**Comparing lattice parameter a, density and formation energy across crystals of space group Ccce**

For 12 crystals of space group Ccce, the lattice parameter a, density and formation energy were calculated with r2SCAN. The calculations were done in the unnamed plane-wave code. The table shows the results. The calculations did not produce the mean atomic mass. It was worked out from the formula.

```
crystal  a (Å)  density (g/cm³)  mean atomic mass (u)  formation energy (eV/atom)
CuSi4     5.36            4.036                 35.18                       0.401
PdSi4     5.55            4.763                 43.75                       0.118
AuSi4     5.60            6.321                 61.86                       0.392
Bi2SeO6   5.73            7.862                 65.88                      -1.090
Ga4Ag     5.40            6.939                 77.35                       0.090
Ga4Au     5.50            8.583                 95.17                      -0.061
AuGe4     6.01            8.495                 97.50                       0.278
CuSn4     6.32            7.459                107.68                       0.127
PtSn4     6.46            9.305                133.98                      -0.221
AuSn4     6.49            8.747                134.36                       0.027
AuPb4     6.97           11.687                205.15                      -0.055
AuBi4     6.67           11.380                206.58                       0.088
```

Crystals with a larger lattice parameter a tend to have a higher mean atomic mass as well. This is a general trend and not a strict rule. The trend does not hold for PdSi4 and Ga4Ag. PdSi4 has a lattice parameter a of 5.55 Å, while Ga4Ag has 5.40 Å. However, PdSi4 has a mean atomic mass of 43.75 u, which is lower than the 77.35 u of Ga4Ag. The series AuSi4 5.60 Å, AuGe4 6.01 Å, AuSn4 6.49 Å, AuPb4 6.97 Å follows one group of the periodic table downward. The lattice parameter a becomes larger at every step. The table spans values of the lattice parameter a from 5.36 Å to 6.97 Å. The top value is found for AuPb4. The bottom value is found for CuSi4. Of the crystals in the table, 3 contain silicon. Their mean lattice parameter a is 5.50 Å. The mean lattice parameter a of all others is 6.17 Å.